Computed mean nearest-neighbour distance, net spin moment per atom and formation energy of crystals that contain lanthanum

For 9 crystals that contain lanthanum we calculated the mean nearest-neighbour distance, net spin moment per atom and formation energy with PBE in GPAW 26.7.0, and the results are gathered in the table below. Note on the columns: the mean atomic mass follows from the formula alone and does not depend on the calculations.

```json
[
  {"crystal": "LaNi2Pt3", "structure": "Cmmm", "mean atomic mass (u)": 140.3, "mean nearest-neighbour distance (Å)": 2.67, "net moment per atom (μB)": 0.13, "formation energy (eV/atom)": -0.60},
  {"crystal": "LaMnCu", "structure": "Imma", "mean atomic mass (u)": 85.8, "mean nearest-neighbour distance (Å)": 2.88, "net moment per atom (μB)": 0.89, "formation energy (eV/atom)": 0.11},
  {"crystal": "LaMnCo", "structure": "Imma", "mean atomic mass (u)": 84.3, "mean nearest-neighbour distance (Å)": 2.73, "net moment per atom (μB)": 1.04, "formation energy (eV/atom)": 0.05},
  {"crystal": "LaTiTeO2", "structure": "P4/mmm", "mean atomic mass (u)": 69.3, "mean nearest-neighbour distance (Å)": 2.39, "net moment per atom (μB)": 0.03, "formation energy (eV/atom)": -1.82},
  {"crystal": "La2CoSnO6", "structure": "Fm-3m", "mean atomic mass (u)": 55.1, "mean nearest-neighbour distance (Å)": 2.17, "net moment per atom (μB)": 0.29, "formation energy (eV/atom)": -2.17},
  {"crystal": "SrLaCoO4", "structure": "Cmcm", "mean atomic mass (u)": 49.9, "mean nearest-neighbour distance (Å)": 2.10, "net moment per atom (μB)": 0.16, "formation energy (eV/atom)": -2.37},
  {"crystal": "La2MnAl8", "structure": "P4/mmm", "mean atomic mass (u)": 49.9, "mean nearest-neighbour distance (Å)": 2.86, "net moment per atom (μB)": 0.14, "formation energy (eV/atom)": -0.26},
  {"crystal": "La2FeCoO6", "structure": "Fm-3m", "mean atomic mass (u)": 48.9, "mean nearest-neighbour distance (Å)": 2.08, "net moment per atom (μB)": 0.50, "formation energy (eV/atom)": -2.28},
  {"crystal": "La2AlFeO6", "structure": "C2/m", "mean atomic mass (u)": 45.7, "mean nearest-neighbour distance (Å)": 2.03, "net moment per atom (μB)": 0.50, "formation energy (eV/atom)": -2.78}
]
```

LaMnCu shows the largest mean nearest-neighbour distance in this set, 2.88 Å, and La2AlFeO6 the smallest, 2.03 Å. As a rule of thumb for this table, a higher formation energy goes along with a larger mean nearest-neighbour distance, though not in every case. One exception to this is LaMnCo, which has a higher formation energy than La2MnAl8 (0.05 eV/atom against -0.26 eV/atom), yet its mean nearest-neighbour distance of 2.73 Å is smaller than the 2.86 Å of La2MnAl8.